The following table summarises the volume per atom, effective hole mass and minimum direct gap of 11 crystals of space group R32, each calculated with PBEsol as implemented in VASP 6.6.1.

| crystal | volume per atom (Å³) | hole mass (mₑ) | minimum direct gap (eV) |
|---|---|---|---|
| KBe2BCl2O3 | 16.3 | 1.96 | 5.704 |
| LaSc3B4O12 | 11.1 | 1.58 | 4.421 |
| LaYSc2O6 | 12.7 | 0.79 | 3.909 |
| Ca3BBr3N2 | 24.1 | 2.66 | 3.324 |
| BaSc2ZrO6 | 13.1 | 0.95 | 3.026 |
| BaZrGa2O6 | 11.6 | 1.28 | 2.642 |
| La2ZrPbO6 | 17.0 | 2.09 | 1.770 |
| RbLiNb2O6 | 12.3 | 1.89 | 1.749 |
| Y2TiPbO6 | 14.6 | 4.34 | 1.651 |
| YAlSe3 | 24.2 | 0.53 | 1.163 |
| AlFeO3 | 9.2 | 2.47 | 0.738 |

Of all entries, YAlSe3 shows the largest volume per atom, at 24.2 Å³, while AlFeO3 shows the smallest volume per atom, at 9.2 Å³. We find no clear connection between the volume per atom and the effective hole mass for these crystals.